Using the unnamed code and PBEsol, we obtained the density and mean nearest-neighbour distance of 16 crystals of space group P6_3/mmc, listed in the table that follows. We include the mean atomic mass for reference. It is obtained from the formula, not computed.

```
crystal   density (g/cm³)  mean atomic mass (u)  mean nearest-neighbour distance (Å)
Mg3N2               2.665                 20.19                                2.070
Al3Rh               5.048                 45.96                                2.495
CsYO2               5.253                 63.45                                2.392
Sc2BiP              6.325                 82.47                                2.702
Al3Au               6.553                 69.48                                2.591
EuIn2As2            6.567                106.29                                2.768
NiAs                6.717                 66.81                                2.300
Nb4VSe8             6.833                 81.10                                2.526
LiSnPb              7.198                110.95                                3.092
SrHfO3              7.256                 62.82                                2.161
Zr2RuB              7.657                 73.58                                2.474
ZrMn2               8.072                 67.03                                2.556
ZrNi2Sb             8.849                 82.59                                2.581
Cu3Ge               8.941                 65.82                                2.560
Ta4AlC3            12.962                 98.35                                2.264
Pt2Bi3             13.807                203.42                                2.831
```

As a rule, though not a strict one, the mean atomic mass increases along with the mean nearest-neighbour distance. The trend does not hold for Cu3Ge and Ta4AlC3. Although the mean nearest-neighbour distance of Cu3Ge is larger (2.560 Å versus 2.264 Å), its mean atomic mass (65.82 u) is lower than that of Ta4AlC3 (98.35 u). The mean nearest-neighbour distance ranges from 2.070 Å for Mg3N2 to 3.092 Å for LiSnPb.